VASP 6.6.1 calculations at the rev-vdW-DF2 level gave the density of states near the Fermi level and maximum shift of a host atom of the 13 point defects in crystals that contain niobium listed here.

```
crystal     crystal structure                                                                                       defect  DOS within 0.4 eV of the Fermi level (states/eV per atom)  max. shift of a host atom (Å)
NbSnS4                   P3m1                                                            Sn interstitial, cell of 25 atoms                                                      0.317                          1.228
NbWTe2Se2                P3m1                                                          Te-on-Nb antisite, cell of 24 atoms                                                      0.314                          0.494
NbMoTe4                 P-6m2                                                  Te vacancy (next to 3 Nb), cell of 23 atoms                                                      0.287                          0.428
NbW2SnS8                P-6m2                                             Sn-on-S antisite (site 1 of 4), cell of 36 atoms                                                      0.366                          0.326
NbWSeS3                  P3m1                                                           W-on-Se antisite, cell of 24 atoms                                                      0.467                          0.321
NbMoSe3S                 P3m1                                            Mo-on-Se antisite (site 1 of 3), cell of 24 atoms                                                      0.513                          0.290
NbWTeSe3                 P3m1                                                          Te-on-Nb antisite, cell of 24 atoms                                                      0.323                          0.241
NbMoSe2S2               P-6m2                                                          Mo-on-Se antisite, cell of 24 atoms                                                      0.463                          0.233
NbMoTe2Se2              P-6m2                                                          Mo-on-Te antisite, cell of 24 atoms                                                      0.569                          0.187
NbMoTeSe3                P3m1  Mo-on-Se antisite (site 2 of 3), +0.8% biaxial strain in the (0001) plane, cell of 24 atoms                                                      0.304                          0.179
NbWS4                   P-6m2                                                                  W vacancy, cell of 23 atoms                                                      0.677                          0.086
NbSe2                P6_3/mmc                                                                 Nb vacancy, cell of 23 atoms                                                      0.628                          0.081
NbS2                 P6_3/mmc                                                                 Nb vacancy, cell of 23 atoms                                                      0.629                          0.067
```

The maximum shift of a host atom ranges from 0.067 Å for the Nb vacancy in NbS2 to 1.228 Å for the Sn interstitial in NbSnS4. Crystals with a larger maximum shift of a host atom mostly have a lower density of states near the Fermi level. The W-on-Se antisite in NbWSeS3 runs against this: its maximum shift of a host atom is larger than that of the Mo-on-Se antisite in NbMoTeSe3 (0.321 Å against 0.179 Å), but its density of states near the Fermi level is higher (0.467 states/eV per atom against 0.304 states/eV per atom).